### Results for point defects in crystals that contain tin: defect formation energy, maximum shift of a host atom and outward shift of the neighbours

Here are the defect formation energy, maximum shift of a host atom and outward shift of the neighbours of 9 point defects in crystals that contain tin. None of these values is taken from experiment: each comes from my own PET-OMat-S calculation in UPET.

```
crystal	crystal structure	defect	defect formation energy (eV)	max. shift of a host atom (Å)	mean outward shift of neighbours (Å)
Cu2AuPd6Sn3	Pmmm	Cu-on-Sn antisite (next to 2 Au, 2 Cu and 8 Pd), cell of 24 atoms	0.60	0.2	0.0
CuSn	NiAs type	Sn-on-Cu antisite, cell of 32 atoms	0.84	0.3	0.2
Sn4TeSe2S5	Cm	S vacancy (site 4 of 4), cell of 23 atoms	1.10	0.6	0.1
SnPb6Se6S	R3m	Pb vacancy (site 4 of 6), cell of 41 atoms	1.28	0.1	0.1
Si5Ge3Sn4	Cm	Si vacancy (site 1 of 5), cell of 35 atoms	1.40	0.5	-0.4
Ge2Sn	P-3m1	Sn vacancy, cell of 23 atoms	2.28	0.5	-0.4
SnPb4TeSe4	Cm	Pb-on-Se antisite (site 2 of 4), cell of 30 atoms	2.65	0.1	0.1
Mg4Si3SnN8	C2	Mg-on-Si antisite (site 2 of 2), cell of 32 atoms	4.91	0.3	0.3
Ba2ZrSnO6	P4/mmm	Zr vacancy, cell of 39 atoms	15.62	0.2	0.1
```

I looked for a connection between the defect formation energy and the outward shift of the neighbours but see none that is clear. Among these crystals, the defect formation energy of the Zr vacancy in Ba2ZrSnO6 is highest, at 15.62 eV, while that of the Cu-on-Sn antisite in Cu2AuPd6Sn3 is lowest, at 0.60 eV.

The defects are neutral, and their energies are for atoms exchanged with the pure elements.